# The mean nearest-neighbour distance and band gap of sheets that contain aluminium

We calculated the mean nearest-neighbour distance and band gap of 7 sheets that contain aluminium with LDA in GPAW, and the results are listed below.

```
crystal        mean nearest-neighbour distance (Å)  band gap (eV)
AlP                                         2.2502           2.26
AlCl3                                       2.3009           5.45
Al4TeSeS2                                   2.3615           1.30
ScAlSe3                                     2.4270           1.06
Al2GaIn3Se3S3                               2.4567           2.17
AlInSeS                                     2.4619           2.07
AlSb                                        2.5244           0.90
```

The mean nearest-neighbour distance ranges from 2.2502 Å for AlP up to 2.5244 Å for AlSb. A larger band gap mostly goes with a smaller mean nearest-neighbour distance in this table, although the trend is not strict. Al2GaIn3Se3S3 goes against this: its band gap is larger than that of Al4TeSeS2 (2.17 eV against 1.30 eV), yet its mean nearest-neighbour distance is larger (2.4567 Å against 2.3615 Å).